Band gaps of crystals of three elements

Below you will find 8 crystals of three elements, together with their band gaps. These numbers were calculated using Elk and PBE. Before these calculations, the crystal structures were relaxed with a different method, LDA. The mean atomic mass is fixed by the formula alone, so it does not depend on the calculations.

| crystal | structure | mean atomic mass (u) | band gap (eV) |
|---|---|---|---|
| ZrTiSe4 | I-4m2 | 76 | 0.0 |
| TaAlO4 | P-4m2 | 45 | 3.2 |
| LaTaO4 | P-4m2 | 64 | 2.0 |
| TiTa3Co8 | P3m1 | 89 | 0.0 |
| ZrSnO4 | Cmmm | 46 | 2.4 |
| CuBSe2 | P3m1 | 58 | 0.0 |
| CuSbBr4 | P2/m | 84 | 0.8 |
| ZrTiSe4 | P-4m2 | 76 | 0.0 |

As a rule, crystals with a larger band gap have a lower mean atomic mass, though there are exceptions. Not every pair follows this. The mean atomic mass of CuSbBr4 (84 u) is higher than that of CuBSe2 (58 u), even though CuSbBr4 has a larger band gap, 0.8 eV against 0.0 eV. Averaged over the 3 crystals that contain oxygen, the band gap is 2.5 eV, compared with 0.2 eV for the remaining crystals.